Listed here are 14 point defects in crystals that contain tungsten together with their substitution energy and distance to the site's neighbours, as calculated in VASP 6.6.1 at the r2SCAN+D3(BJ) level.

| crystal | crystal structure | defect | substitution energy (eV) | mean distance to neighbours (Å) |
|---|---|---|---|---|
| TaWS4 | P-6m2 | La-doped, cell of 24 atoms | 2.0 | 2.68 |
| W4SeS7 | P3m1 | As-doped, cell of 36 atoms | 2.2 | 2.53 |
| WMo3S8 | Imm2 | Fe-doped, cell of 24 atoms | 3.3 | 2.34 |
| WSe2 | P6_3/mmc | Si-doped, cell of 24 atoms | 3.9 | 2.49 |
| NbWSe3S | P3m1 | Ta-doped, cell of 24 atoms | -0.9 | 2.57 |
| WMo3Se2S6 | Pmm2 | Br-doped, cell of 24 atoms | 1.1 | 2.62 |
| W2Te2SeS | P3m1 | P-doped, cell of 24 atoms | 1.4 | 2.44 |
| WSnSeS3 | P3m1 | Br-doped, cell of 24 atoms | 1.1 | 2.64 |
| W4TeSe6S | P3m1 | Br-doped, cell of 48 atoms | 0.2 | 2.64 |
| WMoTeS3 | P3m1 | Cl-doped, cell of 24 atoms | 1.6 | 2.55 |
| WMo3Se5S3 | P3m1 | As-doped, cell of 36 atoms | 1.8 | 2.53 |
| WS2 | P6_3/mmc | V-doped, cell of 24 atoms | -0.2 | 2.35 |
| WMoSe2S2 | P-6m2 | Sb-doped, cell of 24 atoms | 2.4 | 2.77 |
| W2SeS3 | Pmm2 | Re-doped, cell of 24 atoms | 1.9 | 2.40 |

Of the crystals listed, Sb-doped WMoSe2S2 has the largest distance to the site's neighbours (2.77 Å) and Fe-doped WMo3S8 the smallest (2.34 Å). The substitution energy and the distance to the site's neighbours do not appear to be related in any consistent way here.

The defects are neutral, and their energies are for atoms exchanged with the pure elements.